Calculations with PET-OMAD-S in UPET 0.3.1 provided the bulk modulus and mean nearest-neighbour distance of 14 crystals of space group Pm-3m that contain selenium, which are listed in the table below.

| crystal | bulk modulus (GPa) | mean nearest-neighbour distance (Å) |
|---|---|---|
| Na8SeO3 | 37 | 2.52 |
| Na8Se3O | 27 | 2.68 |
| Mg4Se3S | 67 | 2.69 |
| Ge3PbSe4 | 62 | 2.87 |
| Ca4Se3S | 52 | 2.91 |
| Sn3PbSe4 | 49 | 2.99 |
| CdPb3Se4 | 51 | 3.00 |
| La4PSe3 | 75 | 3.01 |
| Sr3CaSe4 | 49 | 3.06 |
| SrPb3Se4 | 47 | 3.06 |
| Sr4Se3S | 48 | 3.07 |
| Pb4TeSe3 | 46 | 3.10 |
| Ba4SeS3 | 44 | 3.20 |
| Ba4Se3S | 40 | 3.26 |

No clear trend connects the mean nearest-neighbour distance with the bulk modulus among these crystals. Among these crystals, Ba4Se3S has the largest mean nearest-neighbour distance, at 3.26 Å, and Na8SeO3 the smallest, at 2.52 Å.